Minimum direct gaps across crystals of space group P6_3/mmc

Below you'll find minimum direct gaps for 18 crystals of space group P6_3/mmc. These are calculated values. I used VASP 6.6.1 with G0W0@PBEsol. The structures were relaxed first, with PBEsol. These calculations used them as they were. I didn't calculate the mean atomic mass. It's taken from the formula of each crystal.

| crystal | mean atomic mass (u) | minimum direct gap (eV) |
|---|---|---|
| Li3P | 13 | 2.95 |
| LiS | 20 | 2.65 |
| MgO | 20 | 5.68 |
| KLiS2 | 28 | 3.39 |
| Si | 28 | 1.62 |
| ScN | 29 | 2.19 |
| Li3Sb | 36 | 2.60 |
| MgMoN2 | 37 | 2.17 |
| AlInO3 | 38 | 4.45 |
| LiInO2 | 38 | 3.28 |
| MoN2 | 41 | 1.68 |
| ScAgO2 | 46 | 4.00 |
| KLiSe2 | 51 | 1.95 |
| KBr | 60 | 6.97 |
| NaNbSe2 | 68 | 1.58 |
| WN2 | 71 | 2.16 |
| BaO | 77 | 3.39 |
| ScTlS2 | 78 | 2.91 |

Mean atomic mass and minimum direct gap don't seem related here. Neither one tells you much about the other. I split the table. The 5 crystals that contain oxygen average 4.16 eV in minimum direct gap. The remaining ones average 2.68 eV.